Point defects in crystals that contain selenium: calculated distance to the site's neighbours and density of states near the Fermi level

All values of distance to the site's neighbours and density of states near the Fermi level in the table refer to 8 point defects in crystals that contain selenium and were computed with tblite at the GFN1-xTB level.

| crystal | crystal structure | defect | mean distance to neighbours (Å) | DOS within 0.4 eV of the Fermi level (states/eV per atom) |
|---|---|---|---|---|
| TaMo3Se3S5 | Pm | 10% Cl | 2.59 | 0.2 |
| TaMo3Se2S6 | Pm | Cl-doped, cell of 24 atoms | 2.60 | 0.2 |
| PtSe2 | CdI2 type | Sn-doped, +2.4% biaxial strain in the (0001) plane, cell of 27 atoms | 2.76 | 0.4 |
| InMo6Se8 | R-3 | Br-doped, cell of 30 atoms | 2.76 | 0.7 |
| TiMoSe4 | P-6m2 | 6.25% As | 2.64 | 0.8 |
| NbSe2 | – | 12.5% P, sheet | 2.39 | 0.8 |
| NbSeS | – | 14.3% Ta, sheet | 2.53 | 0.9 |
| TiSe2 | – | 8.33% Hf, sheet | 2.61 | 1.0 |

For the 3 crystals that contain sulfur, the mean density of states near the Fermi level amounts to 0.4 states/eV per atom, whereas the other crystals have a mean of 0.7 states/eV per atom. No systematic connection between the density of states near the Fermi level and the distance to the site's neighbours is apparent in these data.